Tabulated volume per atom, density of states near the Fermi level and formation energy for crystals of space group Pm-3n

Each of the 7 crystals of space group Pm-3n in the table has been treated with PBEsol in ABINIT, and the volume per atom, density of states near the Fermi level and formation energy given there are the results of these calculations.

```
crystal,volume per atom (Å³),DOS within 0.2 eV of the Fermi level (states/eV per atom),formation energy (eV/atom)
NiMo3,14.10,1.05,0.03
AlMo3,14.90,0.44,-0.25
PtMo3,15.23,1.02,-0.12
Ti3Au,16.01,0.95,-0.42
Ta3Pt,16.93,1.18,-0.43
Ta3Pd,16.93,1.07,-0.18
Ti3Sn,17.37,1.64,-0.35
```

Of the crystals listed, Ti3Sn has the largest volume per atom, at 17.37 Å³, and NiMo3 the smallest, at 14.10 Å³. Where the volume per atom is larger, the density of states near the Fermi level is usually higher too. The tendency is not without exceptions. Thus Ti3Au has a larger volume per atom than NiMo3 (16.01 Å³ against 14.10 Å³), yet its density of states near the Fermi level is lower: 0.95 states/eV per atom compared with 1.05 states/eV per atom.